The maximum atomic spin moment and work function of 6 films with (110) faces that contain nickel were calculated with PBEsol in GPAW, and the results are collected in the following table. The calculations were done on structures relaxed beforehand with a separate method, PBE.

```
crystal        crystal structure                     film  max. spin moment of an atom (μB)  work function (eV)
Mn2NiAu(110)              P4/mmm                    8.3 Å                              3.82                 4.6
Ni3CuPt2(110)                  –  12 Å, Cu at the surface                              0.76                 4.8
NiPt(110)                      –  12 Å, Pt at the surface                              0.85                 5.4
Al2CoNi(110)              P4/mmm                    8.2 Å                              0.22                 4.9
ZnNi2Pt(110)                   –   8 Å, Pt at the surface                              0.17                 5.5
ZnFeNi2(110)                   –   8 Å, Fe at the surface                              3.01                 4.7
```

The maximum atomic spin moment ranges from 0.17 μB for ZnNi2Pt(110) up to 3.82 μB for Mn2NiAu(110). Broadly speaking, the crystals with a larger maximum atomic spin moment are those with a smaller work function, though the link is a tendency rather than a rule. A case that runs against it is NiPt(110), whose maximum atomic spin moment of 0.85 μB exceeds the 0.76 μB of Ni3CuPt2(110), while its work function of 5.4 eV is larger than the value for Ni3CuPt2(110), 4.8 eV. Averaging the maximum atomic spin moment over the 3 crystals that contain platinum gives 0.59 μB, compared with 2.35 μB for the rest.